This table summarizes density of states near the Fermi level and substitution energy of 12 molybdenum-doped crystals, as computed at the r2SCAN level with GPAW 26.7.0.

| crystal | crystal structure | defect | DOS within 0.4 eV of the Fermi level (states/eV per atom) | substitution energy (eV) |
|---|---|---|---|---|
| Zr2Al4C5 | R-3m | Mo-doped, cell of 33 atoms | 0.19 | 2.413 |
| TiTaAl6 | Cmmm | Mo-doped, cell of 32 atoms | 0.28 | -0.024 |
| TaW3Si8 | P4/mmm | Mo-doped, cell of 24 atoms | 0.21 | -0.406 |
| HfNbC2 | R-3m | Mo-doped, cell of 28 atoms | 0.30 | 1.512 |
| NbSi2 | P6_422 | Mo-doped, cell of 27 atoms | 0.30 | 0.391 |
| ZrHfCN | P3m1 | Mo-doped, cell of 36 atoms | 0.29 | 2.185 |
| ZrHfN2 | R-3m | Mo-doped, cell of 28 atoms | 0.32 | 3.122 |
| V2AlC | P6_3/mmc | Mo-doped, cell of 32 atoms | 0.53 | 0.683 |
| V3Sn | Pm-3n | Mo-doped, cell of 32 atoms | 1.21 | -0.071 |
| TiB2 | P6/mmm | Mo-doped, cell of 24 atoms | 0.21 | 2.071 |
| Hf2S | P6_3/mmc | Mo-doped, cell of 24 atoms | 0.53 | 2.120 |
| CoSi2 | fluorite | Mo-doped, cell of 24 atoms | 0.26 | 1.883 |

Within this table, density of states near the Fermi level gives little indication of substitution energy. Densities of states near the Fermi level range from 0.19 states/eV per atom for Mo-doped Zr2Al4C5 to 1.21 states/eV per atom for Mo-doped V3Sn. Here the defects carry no charge, and their energies assume atoms are exchanged with the pure elements.